Calculations with SCAN in GPAW 26.7.0 gave the electron affinity and ionisation energy of 10 single layers, which are listed in the table.

```
crystal   electron affinity (eV)  ionisation energy (eV)
PtS2                         4.5                     6.7
GaS                          3.6                     6.5
AlS                          3.9                     6.3
InSe                         4.3                     6.2
HfSe2                        4.9                     5.9
InTe                         3.8                     5.6
GaTe                         3.7                     5.5
ZnAl2S4                      3.3                     5.3
CuI                          2.5                     5.0
ZnAl2Se4                     3.3                     4.9
```

The largest electron affinity in the table belonged to HfSe2 (4.9 eV), the smallest to CuI (2.5 eV). In most pairs of crystals, the one with the larger electron affinity also had the higher ionisation energy. HfSe2 and GaS did not fit this. The electron affinity of HfSe2 was larger (4.9 eV against 3.6 eV), but its ionisation energy, 5.9 eV, was lower than the 6.5 eV of GaS.